# Results for crystals of space group P3m1: volume per atom, formation energy, elastic constant C11 and elastic constant C33

The following table contains calculated volume per atom, formation energy, elastic constant C11 and elastic constant C33 for 17 crystals of space group P3m1. The calculations were done with PET-OMat-S in UPET.

| crystal | volume per atom (Å³) | formation energy (eV/atom) | C11 (GPa) | C33 (GPa) |
|---|---|---|---|---|
| Al3BSbP3 | 20.3 | -0.125 | 109.3 | 186 |
| ZnCdPbSe3 | 30.7 | -0.524 | 45.8 | 64 |
| ZnSnAs2 | 26.4 | -0.149 | 93.2 | 98 |
| AlGa2InSb4 | 31.7 | -0.117 | 74.4 | 89 |
| CoNiMo | 12.6 | 0.199 | 276.0 | 382 |
| Al2GaAs3 | 23.6 | -0.431 | 124.3 | 132 |
| Si7Ge5 | 21.7 | 0.025 | 145.4 | 167 |
| AlCo2Ag2As | 15.3 | 0.051 | 173.1 | 83 |
| Pt2Ir2SiGe | 15.7 | -0.318 | 305.6 | 177 |
| NiCuSnBi | 19.5 | -0.041 | 125.5 | 127 |
| B2AsN | 9.9 | 0.162 | 229.5 | 482 |
| Pb3TeSeS | 30.7 | -0.497 | 70.5 | 57 |
| MnFe3Co10 | 10.7 | 0.041 | 237.2 | 199 |
| Zn4Hg4SeS7 | 23.9 | -0.425 | 80.3 | 108 |
| Si3C | 14.8 | 0.269 | 165.6 | 307 |
| Al2Co5Cu | 11.8 | -0.068 | 247.6 | 312 |
| Cd2AsCl | 31.2 | -0.460 | 55.5 | 23 |

As a rule, though with some exceptions, I find a smaller volume per atom for crystals whose elastic constant C33 is higher. The tendency does not hold for Al2GaAs3 and AlCo2Ag2As. The elastic constant C33 of Al2GaAs3 is higher (132 GPa, against 83 GPa for AlCo2Ag2As). Its volume per atom is larger (23.6 Å³, against 15.3 Å³). Another exception concerns AlGa2InSb4 and Pb3TeSeS. Although the elastic constant C33 of AlGa2InSb4 is higher (89 GPa compared with 57 GPa), its volume per atom (31.7 Å³) is larger than that of Pb3TeSeS (30.7 Å³). Of the crystals in the table, B2AsN has the highest elastic constant C33 (482 GPa) and Cd2AsCl the lowest (23 GPa). The 3 crystals that contain selenium have a mean elastic constant C33 of 76 GPa, compared with 197 GPa for the others.